We report the mean nearest-neighbour distance and surface energy of 15 films with (010) faces. Each value was calculated with SevenNet-0, as implemented in SevenNet.

| crystal | crystal structure | film | mean nearest-neighbour distance (Å) | surface energy (J/m²) |
|---|---|---|---|---|
| Al3Ag(010) | C2/m | 8.9 Å | 2.6923 | 0.607 |
| YTaO4(010) | P2/c | 16.6 Å | 1.9800 | 0.627 |
| Mg4CdO5(010) | Immm | 6.6 Å | 2.1435 | 0.702 |
| Zn2CdO3(010) | Imm2 | 15.3 Å | 2.0068 | 0.805 |
| Al5Cu4Ag(010) | Cm | 4.1 Å | 2.5078 | 0.939 |
| IrRuO4(010) | Cmmm | 9.5 Å | 1.9413 | 0.997 |
| YSc2N3(010) | Immm | 7.0 Å | 2.2901 | 1.146 |
| Ni2SiGe(010) | P2_1/m | 6.9 Å | 2.2973 | 1.294 |
| TiSi2(010) | Fddd | 8.3 Å | 2.5363 | 1.417 |
| ZrHfO4(010) | Pc | 15.1 Å | 2.0851 | 1.488 |
| Al2CoCu(010) | Pmc2_1 | 15.3 Å | 2.4289 | 1.610 |
| TiNbSi4(010) | Amm2 | 3.5 Å | 2.4778 | 1.679 |
| SiO2(010) | Pna2_1 | 14.1 Å | 1.6055 | 1.882 |
| TaNbAsP(010) | Imm2 | 8.5 Å | 2.5230 | 1.904 |
| TaW6(010) | Fmmm | 6.7 Å | 2.7178 | 3.698 |

The mean nearest-neighbour distance is largest for TaW6(010) (2.7178 Å) and smallest for SiO2(010) (1.6055 Å). The mean nearest-neighbour distance and the surface energy show no clear relation in this set. Al3Ag(010) and TaW6(010) have nearly the same mean nearest-neighbour distance (2.6923 Å and 2.7178 Å) but clearly different values of the surface energy (0.607 J/m² and 3.698 J/m²).